Crystals of four elements: net spin moment per atom outside the frozen 4f shells and formation energy

The table below lists the net spin moment per atom outside the frozen 4f shells and formation energy of 9 crystals of four elements, all calculated with PBE+U in VASP. Whether all of these crystals can be prepared is not something these calculations can show, and a number of them exist only on paper.

```
crystal              net moment per atom, without frozen 4f (μB)  formation energy (eV/atom)
Nd3EuCo3Ge8 (Pmm2)                                         0.466                      -0.601
GdHo2AlO6 (Cmc2_1)                                         0.700                      -3.852
BaTbFe3O7 (Cmm2)                                           0.417                      -2.411
GdDy2NbO7 (Cmcm)                                           0.636                      -3.744
ErFe3B4O12 (R32)                                           0.250                      -2.586
Gd2Er4Zn2Si7 (C2/m)                                        1.014                      -0.624
Sr6Pr2Fe4O15 (C2)                                          0.000                      -2.722
SmGdLu2S6 (P2_1/m)                                         0.700                      -2.374
ErTaCrO6 (C2)                                              0.222                      -3.129
```

Within this table, the net spin moment per atom outside the frozen 4f shells and the formation energy show no clear relation to each other. In terms of formation energy, the table spans from GdHo2AlO6, at -3.852 eV/atom, up to Nd3EuCo3Ge8, at -0.601 eV/atom. For the 6 entries that contain oxygen, the mean formation energy comes to -3.074 eV/atom. The other entries average -1.200 eV/atom.